In the table that follows, 10 silicon-doped crystals are listed together with their distance to the site's neighbours and change in volume per atom, as calculated with r2SCAN+rVV10 in VASP 6.6.1.

```
crystal   crystal structure                      defect  mean distance to neighbours (Å)  change in volume (%)
BN                    P-6m2  Si-doped, cell of 36 atoms                            1.689                 6.551
SnO                  P4/nmm  Si-doped, cell of 32 atoms                            1.882                −2.661
BAs                P6_3/mmc  Si-doped, cell of 48 atoms                            1.933                −0.332
WSe2               P6_3/mmc  Si-doped, cell of 24 atoms                            2.401                −0.034
RuAs2                  Pnnm  Si-doped, cell of 24 atoms                            2.447                −0.340
SnSe2             CdI2 type  Si-doped, cell of 27 atoms                            2.519                −1.769
InSe                    R3m  Si-doped, cell of 28 atoms                            2.545                −0.056
BiSb3Se6                R3m  Si-doped, cell of 30 atoms                            2.778                −1.042
GeBi4Te7              P-3m1  Si-doped, cell of 36 atoms                            2.989                −1.644
Lu4P2S3               P-6m2  Si-doped, cell of 27 atoms                            3.084                 0.956
```

The distance to the site's neighbours ranges from 1.689 Å for Si-doped BN to 3.084 Å for Si-doped Lu4P2S3. For these crystals, knowledge of the distance to the site's neighbours gives no clear indication of the change in volume per atom.